## Volume per atom and density of crystals of space group Cm that contain nitrogen

Calculations with PET-OMAD-S in UPET 0.3.1 were carried out for 10 crystals of space group Cm that contain nitrogen. The table lists the resulting volume per atom and density. No calculation was needed for the mean atomic mass, which followed from the formula.

| crystal | mean atomic mass (u) | volume per atom (Å³) | density (g/cm³) |
|---|---|---|---|
| Al2PN | 25 | 14.750 | 2.78 |
| YSc3B2N6 | 27 | 14.452 | 3.15 |
| Al2GaN3 | 28 | 10.772 | 4.26 |
| Y2AlGaN4 | 41 | 14.361 | 4.78 |
| AlGa3As3N | 59 | 19.334 | 5.10 |
| AlGa2N3 | 35 | 11.079 | 5.21 |
| In3AsPN | 77 | 22.413 | 5.73 |
| GaIn3AsN3 | 66 | 17.084 | 6.45 |
| WMo3N2 | 83 | 11.866 | 11.65 |
| Ta5WN6 | 98 | 11.129 | 14.58 |

In3AsPN came out with the largest volume per atom, 22.413 Å³. At the other end, Al2GaN3 gave 10.772 Å³. The volume per atom and the mean atomic mass appeared unrelated for this set. Averaged over the 3 crystals that contain arsenic, the volume per atom was 19.610 Å³. For the rest it was 12.630 Å³.